Tabulated minimum direct gaps for crystals that contain zirconium

For 17 crystals that contain zirconium, the minimum direct gaps were computed with CP2K 2026.2 using PBE. The values are collected in the table below. The crystal structures had been relaxed beforehand with PBEsol. Only the mean atomic mass is independent of the calculations. It is obtained from the formula of each crystal.

```
crystal      structure  minimum direct gap (eV)  mean atomic mass (u)
ZrSi3O8           C222                      4.6                    25
ZrTi2Si3O12         P1                      4.2                    26
Ba2Zr7O16          R-3                      4.1                    47
MgZrO3            Pnma                      4.1                    33
BaSc2ZrO6       P2_1/c                      3.3                    41
SrZr2PbO6       P4/mmm                      3.2                    57
ZrTiO4            P2/c                      2.8                    34
ZrTiPb2O6         I4mm                      2.5                    65
Zr2TiSn3O9        Amm2                      2.3                    49
Y2ZrPbO6         I-42m                      2.3                    57
ZrSnPb2O6         Amm2                      2.3                    72
BaZrAl2O6       P4/mmm                      2.2                    38
ZrHfGe2O8         Pmm2                      1.1                    45
Zr2NiPtSn2         R3m                      1.1                   112
Zr3HfS8           Pmm2                      0.9                    59
ZrCu2WO6           R-3                      0.6                    50
Zr3HfSe8          Pmm2                      0.4                    90
```

The table shows a general tendency for the mean atomic mass to decrease with increasing minimum direct gap, even if individual crystals depart from it. Counter to this trend, the minimum direct gap of SrZr2PbO6 (3.2 eV) is larger than that of BaZrAl2O6 (2.2 eV), and yet the mean atomic mass of SrZr2PbO6 (57 u) is higher than that of BaZrAl2O6 (38 u). Of the crystals listed, 3 contain hafnium. Their mean minimum direct gap is 0.8 eV, against 2.8 eV for the remainder. No crystal in the table exceeds ZrSi3O8 in minimum direct gap (4.6 eV), and none falls below Zr3HfSe8 (0.4 eV).